Calculations with the unnamed plane-wave code at the PBEsol level yielded the longitudinal speed of sound, transverse speed of sound and Young's modulus reported below for 11 crystals of space group Cmmm.

| crystal | longitudinal speed of sound (km/s) | transverse speed of sound (km/s) | Young's modulus (GPa) |
|---|---|---|---|
| ZrSi3O8 | 9.98 | 5.722 | 381.79 |
| AlMoO4 | 9.04 | 5.143 | 350.79 |
| Y2Sc4AlGaN8 | 8.54 | 5.067 | 321.13 |
| NbAl6W | 6.76 | 4.030 | 237.85 |
| Hf3TiN4 | 6.48 | 3.766 | 428.25 |
| TaNbMo2 | 5.39 | 2.611 | 217.63 |
| VW3 | 5.26 | 2.772 | 334.35 |
| Ba2Cu3O5 | 5.20 | 2.756 | 122.74 |
| CoIr2Sn3 | 4.81 | 2.634 | 212.35 |
| Al3Pt5 | 4.71 | 2.344 | 223.13 |
| Pb6Te4SeS | 3.18 | 1.814 | 68.16 |

The transverse speed of sound and the longitudinal speed of sound tend to increase together, so that crystals whose transverse speed of sound is higher mostly show a higher longitudinal speed of sound. This trend does not hold for every pair, however. Of Ba2Cu3O5 and TaNbMo2, Ba2Cu3O5 has the higher transverse speed of sound (2.756 km/s against 2.611 km/s), yet its longitudinal speed of sound (5.20 km/s) is lower than that of TaNbMo2 (5.39 km/s).